This table lists the c-axis product of resistivity and mean free path and formation energy of 8 crystals that contain hafnium, calculated with PBEsol in the unnamed plane-wave code. The mean atomic mass isn't a calculated result. It follows directly from the formula.

```
crystal,structure,c-axis product of resistivity and mean free path (×10⁻¹⁶ Ω m²),mean atomic mass (u),formation energy (eV/atom)
HfTiGe,P4/nmm,27.108,99.7,-0.45
HfTiSi2,P4/mmm,34.424,70.6,-0.51
HfTiGe2,P4/mmm,33.605,92.9,-0.56
HfTiSnN3,I4mm,68.528,64.5,-0.93
HfNbN,P4/nmm,17.342,95.1,-1.21
Hf2TaN3,P-6m2,20.616,96.7,-1.42
Hf2TiCN2,P-3m1,11.211,74.1,-1.59
Hf2TiN3,P-3m1,8.550,74.5,-1.87
```

There is a general tendency here: the c-axis product of resistivity and mean free path is mostly larger where the formation energy is higher. Not every pair fits. The formation energy of HfTiGe is higher than that of HfTiSnN3 (−0.45 eV/atom against −0.93 eV/atom), and still the c-axis product of resistivity and mean free path of HfTiGe is smaller (27.108 ×10⁻¹⁶ Ω m² against 68.528 ×10⁻¹⁶ Ω m²).